In CP2K, with PBE, the volume per atom and density were calculated for 9 crystals of three elements, and the table reports the results.

```
crystal  structure  volume per atom (Å³)  density (g/cm³)
K2PtBr4     P4/mmm                 36.25            3.880
Si2GeSn       Pmma                 24.78            4.146
Sc3CdC       Pm-3m                 18.97            4.539
ZrSO         P2_13                 15.89            4.853
Y2AlN3      I4/mmm                 13.27            5.146
TaSi3C4       P3m1                 11.38            5.712
ScZrN2      P4/mmm                 11.87            5.744
NiRuSi2     P4/mmm                 12.05            7.436
Sc2ZnPt    Heusler                 18.23            7.981
```

Among these crystals, Sc2ZnPt has the highest density, at 7.981 g/cm³, while K2PtBr4 has the lowest, at 3.880 g/cm³. Taken over the whole table, a smaller volume per atom is mostly found together with a higher density. With a density of 7.981 g/cm³, Sc2ZnPt exceeds TaSi3C4 (5.712 g/cm³) in this respect, yet the volume per atom of Sc2ZnPt, 18.23 Å³, is larger than that of TaSi3C4, 11.38 Å³. In spite of the larger volume per atom of Sc2ZnPt, its atoms weigh 87.59 u on average against 39.16 u for TaSi3C4, and this makes Sc2ZnPt the denser crystal.

With PBE, calculated volumes tend to be slightly too large, so the densities come out slightly too low.